Below are maximum atomic spin moments of 15 crystals of two elements. We calculated them with VASP at the LAK level. All calculations start from structures relaxed with PBEsol. The column for mean atomic mass comes from the formula alone.

| crystal | structure | mean atomic mass (u) | max. spin moment of an atom (μB) |
|---|---|---|---|
| V5Si3 | P6_3/mcm | 42.4 | 0.74 |
| MnS2 | Pa-3 | 39.7 | 1.19 |
| MoO2 | fluorite | 42.6 | 1.86 |
| VF3 | R-3c | 27.0 | 1.87 |
| MoO2 | rutile | 42.6 | 1.89 |
| CoNi | P4/mmm | 58.8 | 1.99 |
| CoIr | R-3m | 125.6 | 2.04 |
| CoAu3 | Cu3Au type | 162.5 | 2.04 |
| Fe3Se4 | C2/m | 69.1 | 2.44 |
| MnAs | Pnma | 64.9 | 2.69 |
| HfCr | WC type | 115.2 | 2.92 |
| CrSb2 | Pnn2 | 98.5 | 3.01 |
| FePt | CsCl type | 125.5 | 3.34 |
| MnBi | NiAs type | 132.0 | 3.87 |
| HoN | rock salt | 89.5 | 3.87 |

Crystals with a higher mean atomic mass mostly have a larger maximum atomic spin moment as well. An example against the trend: CoAu3 has a mean atomic mass of 162.5 u, HoN one of 89.5 u. The maximum atomic spin moment of CoAu3 is 2.04 μB, which is smaller than 3.87 μB for HoN. CoIr and FePt have nearly the same mean atomic mass, 125.6 u and 125.5 u. Their maximum atomic spin moment differs clearly: 2.04 μB against 3.34 μB.